The table lists the lattice parameter a and density of states near the Fermi level of 12 crystals of space group P4/mmm, calculated with AM05 in Quantum ESPRESSO. Unlike the other columns, the mean atomic mass follows directly from the formula.

<table>
<tr><th>crystal</th><th>a (Å)</th><th>DOS within 0.2 eV of the Fermi level (states/eV per atom)</th><th>mean atomic mass (u)</th></tr>
<tr><td>CdPbSeS</td><td>4.07</td><td>0.151</td><td>107.66</td></tr>
<tr><td>ZnPbSeS</td><td>3.95</td><td>0.217</td><td>95.90</td></tr>
<tr><td>HgPbSeS</td><td>4.07</td><td>0.298</td><td>129.71</td></tr>
<tr><td>ZrNbCN</td><td>3.17</td><td>0.357</td><td>52.54</td></tr>
<tr><td>TiTaN2</td><td>3.04</td><td>0.440</td><td>64.21</td></tr>
<tr><td>CoRuSi2</td><td>2.87</td><td>0.450</td><td>54.04</td></tr>
<tr><td>NbWMo2</td><td>4.48</td><td>0.470</td><td>117.16</td></tr>
<tr><td>Hg2TeSe</td><td>4.15</td><td>0.536</td><td>151.94</td></tr>
<tr><td>IrRuSi2</td><td>2.97</td><td>0.646</td><td>87.36</td></tr>
<tr><td>TiNbRu2</td><td>3.05</td><td>0.738</td><td>85.73</td></tr>
<tr><td>Fe2CoPd</td><td>3.68</td><td>0.968</td><td>69.26</td></tr>
<tr><td>NbRuMo2</td><td>4.44</td><td>1.017</td><td>96.47</td></tr>
</table>

The highest density of states near the Fermi level in the table belongs to NbRuMo2 (1.017 states/eV per atom), the lowest to CdPbSeS (0.151 states/eV per atom). For these crystals, knowing the mean atomic mass says little about the density of states near the Fermi level. Down the group, the density of states near the Fermi level does not change in one direction: ZnPbSeS 0.217 states/eV per atom, CdPbSeS 0.151 states/eV per atom, HgPbSeS 0.298 states/eV per atom.